# Crystals that contain lead: formation energy and minimum optical phonon frequency

For 7 crystals that contain lead, the formation energy and minimum optical phonon frequency were computed at the PBEsol level with GPAW 26.7.0. The table gives the results.

```
crystal     structure  formation energy (eV/atom)  min. optical phonon at Γ (cm⁻¹)
ZnPbSe2          R-3m                      -0.440                             32.3
OsPb            P2_13                       1.071                             38.6
Pb3Te2Se        P-3m1                      -0.414                             42.7
MoPb2          P6_422                       0.629                             49.0
BeAg2PbS4       I-42m                      -0.317                             45.3
TiPbSO2        P4/mmm                      -1.776                           -291.8
SnPb2TeSe2       Imm2                      -0.426                            -50.2
```

At the top of the formation energy range stands OsPb with 1.071 eV/atom. At the bottom stands TiPbSO2 with -1.776 eV/atom. The formation energy and the minimum optical phonon frequency tend to move together. Where the formation energy is higher, the minimum optical phonon frequency is mostly higher too. OsPb and BeAg2PbS4 go against this tendency. OsPb has the higher formation energy (1.071 eV/atom against -0.317 eV/atom), yet its minimum optical phonon frequency, 38.6 cm⁻¹, is lower than that of BeAg2PbS4, 45.3 cm⁻¹. The phonon table lists imaginary frequencies as negative values. Any such value shows that the structure in its present form is not stable.